Crystals of space group C2 that contain oxygen: band gap, formation energy, volume per atom and lattice parameter c

Listed below are 8 crystals of space group C2 that contain oxygen with their band gap, formation energy, volume per atom and lattice parameter c, all calculated in SIESTA with LDA.

| crystal | band gap (eV) | formation energy (eV/atom) | volume per atom (Å³) | c (Å) |
|---|---|---|---|---|
| V2MnCrO7 | 0.000 | -2.5065 | 11.3 | 4.9674 |
| ScInSi2O7 | 3.577 | -3.0553 | 11.5 | 4.6612 |
| LiScBi2O7 | 0.662 | -1.7667 | 13.2 | 5.3183 |
| V2MnNiO7 | 0.000 | -2.2784 | 11.2 | 4.9918 |
| WC3O8 | 0.000 | -1.3489 | 8.9 | 6.6105 |
| CdGe2SnO7 | 1.753 | -1.7677 | 12.7 | 4.8633 |
| SiO2 | 6.588 | -3.0364 | 16.5 | 4.8656 |
| YInGe2O7 | 2.820 | -2.3960 | 13.1 | 4.8647 |

At 6.6105 Å, the lattice parameter c of WC3O8 is the largest in the table. That of ScInSi2O7, at 4.6612 Å, is the smallest. A larger band gap mostly goes with a smaller lattice parameter c. Compared with V2MnCrO7, LiScBi2O7 has the larger band gap (0.662 eV against 0.000 eV) and still the larger lattice parameter c (5.3183 Å against 4.9674 Å).